## Calculated values of elastic constant C12 and density, crystals with the rock-salt structure

This table collects calculated elastic constant C12 and density for 13 crystals with the rock-salt structure. The calculations used SCAN and were carried out in VASP.

```json
[
  {"crystal": "VC", "C12 (GPa)": 169, "density (g/cm³)": 5.876},
  {"crystal": "InN", "C12 (GPa)": 141, "density (g/cm³)": 8.505},
  {"crystal": "TaC", "C12 (GPa)": 141, "density (g/cm³)": 14.585},
  {"crystal": "HfN", "C12 (GPa)": 119, "density (g/cm³)": 14.081},
  {"crystal": "ZrN", "C12 (GPa)": 118, "density (g/cm³)": 7.252},
  {"crystal": "InS", "C12 (GPa)": 62, "density (g/cm³)": 5.486},
  {"crystal": "InSe", "C12 (GPa)": 59, "density (g/cm³)": 6.401},
  {"crystal": "PbSe", "C12 (GPa)": 15, "density (g/cm³)": 8.173},
  {"crystal": "RbF", "C12 (GPa)": 14, "density (g/cm³)": 3.927},
  {"crystal": "CsF", "C12 (GPa)": 14, "density (g/cm³)": 4.696},
  {"crystal": "SnSe", "C12 (GPa)": 12, "density (g/cm³)": 6.075},
  {"crystal": "NaI", "C12 (GPa)": 10, "density (g/cm³)": 3.756},
  {"crystal": "KI", "C12 (GPa)": 4, "density (g/cm³)": 3.136}
]
```

The elastic constant C12 mostly increases along with the density, with some exceptions. One exception is PbSe compared with VC. Its density of 8.173 g/cm³ exceeds the 5.876 g/cm³ of VC, while its elastic constant C12 of 15 GPa is lower than the 169 GPa of VC.